For each of 7 crystals of space group P3m1 that contain carbon, elastic constant C11, maximum zone-centre phonon frequency without LO shift and mean nearest-neighbour distance are given. These were obtained with PET-OMat-S, run in UPET 0.3.1.

```
crystal	C11 (GPa)	max. phonon at Γ, no LO shift (cm⁻¹)	mean nearest-neighbour distance (Å)
Si7PbC8	397.5	897.0	1.908
HfSi2C3	334.7	839.6	1.945
Si2SnPbC2	160.2	833.9	2.136
Ti2Si3C5	345.5	819.7	1.932
Si5Ge2SnC4	189.6	797.8	1.991
HfSi3Ge2C2	156.1	708.1	2.133
HfSnC2	223.3	658.1	2.186
```

A tendency is seen: as the elastic constant C11 rises, the mean nearest-neighbour distance mostly falls. The trend is not followed by HfSnC2 and HfSi3Ge2C2. The elastic constant C11 of HfSnC2 is higher (223.3 GPa, against 156.1 GPa for HfSi3Ge2C2), while the mean nearest-neighbour distance of HfSnC2, at 2.186 Å, is larger than the 2.133 Å of HfSi3Ge2C2. The highest elastic constant C11 is found for Si7PbC8 (397.5 GPa), the lowest for HfSi3Ge2C2 (156.1 GPa).